Table of mean nearest-neighbour distance and density for crystals that contain tungsten

In this exercise we work with 15 crystals that contain tungsten, whose mean nearest-neighbour distance and density were computed at the PBEsol level in VASP. The mean atomic mass is not a calculated result: it follows directly from the formula.

```
crystal             mean nearest-neighbour distance (Å)  mean atomic mass (u)  density (g/cm³)
Ta4WMoC2N4 (Cm)                                   2.203                 90.30             14.2
TiWO5 (Pmm2)                                      1.826                 44.53              5.7
CuWN2 (P6_3/mmc)                                  2.115                 68.85             11.8
Ag2W3 (Fmmm)                                      2.715                153.45             15.9
V2WO8 (Cmm2)                                      1.746                 37.61              4.9
WMoN2 (R3)                                        2.162                 76.95             12.9
Ba2NiWSe6 (Fm-3m)                                 2.642                 99.10              6.9
Hf2NbWO8 (Immm)                                   2.026                 63.48              8.8
W2SiC (P-6m2)                                     2.290                101.94             13.6
FeNi2W7 (Amm2)                                    2.584                146.01             17.0
WS2 (Pnma)                                        2.345                 82.65              7.8
ZrTi2WC4 (I-4m2)                                  2.175                 52.36              8.2
WMoTe2O12 (P4/mmm)                                1.891                 45.44              5.6
WSO6 (Cmmm)                                       1.690                 38.99              5.4
CrWSi4 (C2/m)                                     2.525                 58.03              7.7
```

Reading down the column, Ag2W3 has the largest mean nearest-neighbour distance, 2.715 Å, and WSO6 the smallest, 1.690 Å. Mean nearest-neighbour distance and mean atomic mass tend to move together here, a larger mean nearest-neighbour distance mostly coming with a higher mean atomic mass.

Compare CrWSi4 with Ta4WMoC2N4. With 2.525 Å against 2.203 Å, CrWSi4 has the larger mean nearest-neighbour distance, and still its mean atomic mass is lower: 58.03 u against 90.30 u. Turning to ZrTi2WC4 and CuWN2, we meet another exception. The mean nearest-neighbour distance is larger for ZrTi2WC4 (2.175 Å) than for CuWN2 (2.115 Å), yet the mean atomic mass of ZrTi2WC4 is lower, at 52.36 u compared with 68.85 u for CuWN2.